Below are the density of states near the Fermi level, work function and maximum atomic spin moment of 8 films that contain platinum, all calculated in VASP 6.6.1 at the r2SCAN level. All structures had been relaxed with PBEsol first.

```
crystal          crystal structure                     film  DOS within 0.2 eV of the Fermi level (states/eV per atom)  work function (eV)  max. spin moment of an atom (μB)
CoCuPt(11-20)                 P3m1                    4.0 Å                                                       0.77                 4.7                             2.126
Co2Ni2CuPt(001)                  –  10 Å, Cu at the surface                                                       0.77                 4.7                             2.017
CoPt(001)                        –   9 Å, Pt at the surface                                                       0.83                 5.1                             2.198
CePt(110)                     Cmcm                    3.6 Å                                                       1.19                 2.2                             1.010
FeNi2Pt(110)                  Pmmm                    6.3 Å                                                       0.79                 5.1                             3.238
CoNiPt(110)                   I4mm                    9.3 Å                                                       0.92                 5.0                             2.182
Co2PtIr(001)                     –   9 Å, Ir at the surface                                                       0.92                 5.1                             2.146
Co3Pt(111)              Cu3Au type                    8.3 Å                                                       0.95                 5.0                             2.000
```

Broadly, maximum atomic spin moment and work function rise together, so a larger maximum atomic spin moment usually means a larger work function. CoCuPt(11-20) goes against this: its maximum atomic spin moment is larger than that of Co3Pt(111) (2.126 μB against 2.000 μB), yet its work function is smaller (4.7 eV against 5.0 eV).

The 3 crystals that contain nickel average 2.479 μB in maximum atomic spin moment, the others 1.896 μB. FeNi2Pt(110) has the largest maximum atomic spin moment in the table, 3.238 μB, and CePt(110) the smallest, 1.010 μB.